# Crystals that contain manganese: maximum atomic spin moment, volume per atom and degree of spin polarisation near the Fermi level

The maximum atomic spin moment, volume per atom and degree of spin polarisation near the Fermi level in the following table were computed in GPAW 26.7.0 with PBEsol, for 6 crystals that contain manganese.

```
crystal    structure  max. spin moment of an atom (μB)  volume per atom (Å³)  degree of spin polarisation (%)
MnRhAs         P-62m                             3.187                 14.26                             67.9
Mn3Zn4Fe      P4/mmm                             2.703                 12.53                             32.4
MnZnO2         P-6m2                             4.268                 11.99                             78.2
Mn6ZnSnC2     P4/mmm                             1.667                 11.13                             36.7
Mn3Fe4Co        C2/m                             2.328                 10.92                             47.2
Mn6SiSnC2     P4/mmm                             0.969                 10.84                             36.2
```

The smallest volume per atom belongs to Mn6SiSnC2, at 10.84 Å³. The largest belongs to MnRhAs, at 14.26 Å³. Crystals with a larger volume per atom mostly have a larger maximum atomic spin moment as well. This does not hold for MnRhAs and MnZnO2. Although MnRhAs has a larger volume per atom, 14.26 Å³ against 11.99 Å³, its maximum atomic spin moment of 3.187 μB is smaller than the 4.268 μB of MnZnO2. Mn3Fe4Co and Mn6SiSnC2 have nearly the same volume per atom (10.92 Å³ and 10.84 Å³), but clearly different maximum atomic spin moments: 2.328 μB against 0.969 μB.